The elastic constant C11 and bulk modulus of crystals that contain oxygen

With SevenNet-0 in SevenNet, the elastic constant C11 and bulk modulus were calculated for 20 crystals that contain oxygen, and the table collects the results. No calculation is needed for the mean atomic mass, which follows from the formula.

```
crystal,structure,mean atomic mass (u),C11 (GPa),bulk modulus (GPa)
CaPt3PbO8,R3m,73.89,187.32,116.8
Os2Sb2O7,Fd-3m,66.91,296.52,214.6
NaPbO2,P4/mmm,65.55,120.31,78.7
Ba2ZrHfO6,P4/mmm,64.04,296.12,157.2
LaScIn2O6,R3,50.95,228.52,131.5
Sr2TaFeO6,P4/mmm,50.80,313.89,147.3
Ti2RuBiO6,R3,50.18,167.76,127.3
LiInO,P4/mmm,45.92,127.42,61.4
ScInO3,R32,41.55,256.91,159.2
Zr2NbO6,P-3m1,41.26,319.24,213.1
ScZn3InO6,R3m,41.08,213.59,138.1
VSbO4,I-4m2,39.45,281.57,137.2
AlInO3,R-3,37.96,306.51,175.4
LaYAl2O6,P-3m1,37.78,180.55,157.3
LuAl3O6,R3,35.19,360.14,189.6
ScGa3O6,R3,35.01,319.45,190.4
SrY2B2O7,R32,33.25,85.40,61.4
YAlO3,R32,32.78,291.41,166.2
ScFeO3,R3c,29.76,278.68,166.7
Al2O3,R-3,20.39,424.69,187.0
```

Crystals with a higher elastic constant C11 tend to have a higher bulk modulus as well. The tendency does not hold for Sr2TaFeO6 and ScFeO3: the elastic constant C11 of Sr2TaFeO6 is higher (313.89 GPa against 278.68 GPa), but its bulk modulus, 147.3 GPa, is lower than that of ScFeO3, 166.7 GPa. The elastic constant C11 hardly separates Sr2TaFeO6 from Zr2NbO6, at 313.89 GPa and 319.24 GPa, while the bulk modulus does, at 147.3 GPa and 213.1 GPa. The elastic constant C11 of Al2O3, 424.69 GPa, is the highest in the table, and that of SrY2B2O7, 85.40 GPa, is the lowest.